### Gap between filled and empty levels, maximum atomic spin moment, change in volume per atom and distance to the site's neighbours of point defects in crystals that contain oxygen

Using HSE06 in the unnamed plane-wave code, we computed the gap between filled and empty levels, maximum atomic spin moment, change in volume per atom and distance to the site's neighbours of 7 point defects in crystals that contain oxygen. The table summarizes what came out.

| crystal | crystal structure | defect | gap between filled and empty levels (eV) | max. spin moment of an atom (μB) | change in volume (%) | mean distance to neighbours (Å) |
|---|---|---|---|---|---|---|
| BiFeO3 | R3c | Cu-doped, cell of 40 atoms | 2.078 | 4.1 | −0.978 | 2.009 |
| Ga2O3 | C2/m | Be-doped, cell of 40 atoms | 2.252 | 0.8 | −1.536 | 1.695 |
| SiO2 | C2/c | 8.33% Br | 2.423 | 0.1 | 11.851 | 2.559 |
| GdTaO4 | C2/c | N-doped, cell of 24 atoms | 2.359 | 6.9 | 0.936 | 1.942 |
| SrRuP2O8 | C2/m | 3.12% N | 2.024 | 1.3 | 0.203 | 1.676 |
| Y2O3 | Ia-3 | H-doped, cell of 40 atoms | 1.403 | 0.1 | 0.245 | 2.358 |
| BaAl2O4 | P6_322 | 8.33% Pb | 1.550 | 0.2 | 2.453 | 2.115 |

In most rows, a larger distance to the site's neighbours is paired with a smaller maximum atomic spin moment. Treat this as a tendency, not a rule. When Cu-doped BiFeO3 and Be-doped Ga2O3 are compared, the tendency is reversed: Cu-doped BiFeO3 has the larger distance to the site's neighbours, 2.009 Å against 1.695 Å, yet its maximum atomic spin moment is larger, 4.1 μB against 0.8 μB.